Data on band gap and electron affinity for films with (110) faces

For 14 films with (110) faces, the band gap and electron affinity were calculated with PBE using VASP and are given below.

\begin{tabular}{lrrrr}
\hline
crystal & crystal structure & film & band gap (eV) & electron affinity (eV) \\
\hline
YSc2In2N5(110) & I4mm & 9.4 Å & 0.4 & 3.45 \\
Sc3In2N5(110) & I4/mmm & 6.9 Å & 0.7 & 3.45 \\
GeSn(110) & zinc blende & 6.6 Å, H-capped & 0.8 & 3.82 \\
GaCuTe2(110) & I-42d & 8.6 Å & 0.9 & 3.86 \\
Li3As(110) & Fm-3m & 10.8 Å & 1.0 & 3.01 \\
GaCuSe2(110) & I-42d & 8.1 Å & 1.0 & 4.13 \\
Sc2InN3(110) & I4/mmm & 9.2 Å & 1.0 & 3.02 \\
Mg7Zn2O9(110) & – & 14 Å, Zn at the surface & 1.2 & 4.43 \\
Si(110) & diamond & 5.8 Å, H-capped & 1.5 & 3.39 \\
SiGe(110) & zinc blende & 6.0 Å, H-capped & 1.6 & 3.20 \\
CsRbSnBr6(110) & F-43m & 3.9 Å & 2.0 & 4.53 \\
CsKSnCl6(110) & F-43m & 7.4 Å & 2.8 & 4.41 \\
KNaH2(110) & – & 10 Å, K at the surface & 2.8 & 0.80 \\
SiO2(110) & I-42d & 10.7 Å & 3.7 & 4.50 \\
\hline
\end{tabular}

At the extremes of electron affinity lie CsRbSnBr6(110), with 4.53 eV, and KNaH2(110), with 0.80 eV. The electron affinity varies without a discernible dependence on the band gap. Averaged over the 3 crystals that contain tin, the electron affinity is 4.25 eV. The remaining crystals average 3.39 eV.